### Table of formation energy, mean nearest-neighbour distance and density for crystals that contain tantalum

For 10 crystals that contain tantalum, we calculated the formation energy, mean nearest-neighbour distance and density with mBEEF, running VASP. Here is what came out.

\begin{tabular}{lrrrr}
\hline
crystal & structure & formation energy (eV/atom) & mean nearest-neighbour distance (Å) & density (g/cm³) \\
\hline
TaGe & zinc blende & 1.16 & 2.4923 & 8.83 \\
Ta3Ru & Cmcm & -0.28 & 2.7486 & 16.52 \\
Ta2Al3Cu & R-3m & -0.38 & 2.5852 & 9.61 \\
Ta2Al3Co & R-3m & -0.40 & 2.5551 & 9.75 \\
TaS & NiAs type & -0.59 & 2.4923 & 11.88 \\
Ta2P3 & P-6m2 & -0.60 & 2.3487 & 9.12 \\
Ta2Al3Pt & P6\_3/mmc & -0.71 & 2.5936 & 11.72 \\
TaP & WC type & -0.88 & 2.5112 & 11.43 \\
TaNbBi2O8 & P2 & -2.32 & 1.9883 & 8.43 \\
BaCaTa2O6 & P4/mmm & -3.02 & 2.1699 & 8.01 \\
\hline
\end{tabular}

- As a rough rule here, the larger the mean nearest-neighbour distance, the higher the density.
- A case that breaks the pattern is Ta2Al3Cu next to TaS. Its mean nearest-neighbour distance is larger, 2.5852 Å compared with 2.4923 Å, and still its density is lower, 9.61 g/cm³ compared with 11.88 g/cm³.
- The mean nearest-neighbour distance ranges from 1.9883 Å for TaNbBi2O8 up to 2.7486 Å for Ta3Ru.